**Results for crystals that contain nickel (net spin moment per atom and band gap on the k-point mesh)**

For this table I ran VASP 6.6.1 with PBE+U on 8 crystals that contain nickel and took their net spin moment per atom and band gap on the k-point mesh from the output. Gaps under 0.1 eV are given as zero. The mean atomic mass I list is simply worked out from the formula of each crystal.

| crystal | net moment per atom (μB) | mean atomic mass (u) | gap on the k-point mesh (eV) |
|---|---|---|---|
| LiNi3F7 (C2/c) | 0.0 | 29 | 3.4 |
| Ta2Mn2Ni2O9 (P-3c1) | 0.0 | 49 | 2.8 |
| Co5NiO8 (R3m) | 0.1 | 34 | 1.9 |
| Na14MnNiO9 (P3) | 0.3 | 23 | 0.9 |
| Sr4NiIrO8 (Cmmm) | 0.0 | 52 | 0.3 |
| Eu2GaNi2 (Pbam) | 2.8 | 98 | 0.0 |
| Gd4Ni2Sn5 (C2/m) | 2.6 | 122 | 0.0 |
| FeNi5O8 (R-3m) | 0.3 | 34 | 0.0 |

I see a general trend: a larger band gap on the k-point mesh usually comes with a smaller net spin moment per atom. One case that goes against this is Co5NiO8 and Sr4NiIrO8: Co5NiO8 has the larger band gap on the k-point mesh of the two (1.9 eV against 0.3 eV), yet its net spin moment per atom of 0.1 μB is larger than the 0.0 μB of Sr4NiIrO8.

Whether all these crystals can be made is not something these calculations reveal, and some of them exist only on paper.